Mean nearest-neighbour distance and density of crystals that contain arsenic: calculated values

Scope: 13 crystals that contain arsenic. Quantities: mean nearest-neighbour distance and density. Method: PET-OMAD-S, run in UPET. Mean atomic mass is derived from the formula, not from the calculations.

```
crystal,mean nearest-neighbour distance (Å),density (g/cm³),mean atomic mass (u)
AlIn4As2P3 (Cm),2.4992,4.775,72.9
LaRu4As12 (Im-3),2.4890,7.798,84.8
Al3InAs3N (Pmm2),2.2037,4.400,54.3
GaInAsP (P3m1),2.4309,5.008,72.6
AlGa3AsP3 (R3m),2.3679,4.030,50.5
Al5As4P (R3m),2.4289,3.454,46.6
Ga4Sb3As (P-43m),2.5511,5.532,89.9
KAs4ClO6 (P6/mmm),2.0824,3.607,39.2
Zn2SnPbSb2As2 (P1),2.5588,6.183,106.3
Ga4In3As5P2 (R3m),2.4609,5.179,75.7
Al2In4AsP5 (Pm),2.4514,4.281,61.9
NaYAsBr (R3m),2.8793,4.185,66.7
Nb2BiAsS4 (P-3m1),2.5139,6.223,74.7
```

The density ranges from 3.454 g/cm³ for Al5As4P to 7.798 g/cm³ for LaRu4As12. As a rule, the density is higher for the crystals whose mean atomic mass is higher. Ga4Sb3As departs from the tendency relative to Nb2BiAsS4: a higher mean atomic mass (89.9 u against 74.7 u) with a lower density (5.532 g/cm³ against 6.223 g/cm³). Although the atoms of Ga4Sb3As are heavier than those of Nb2BiAsS4, Ga4Sb3As has the lower density. Its volume per atom is 27.0 Å³, against 19.9 Å³ for Nb2BiAsS4. Since density is mean atomic mass divided by volume per atom, this volume difference accounts for the result. The 5 crystals that contain aluminium have a mean density of 4.188 g/cm³. The others average 5.464 g/cm³.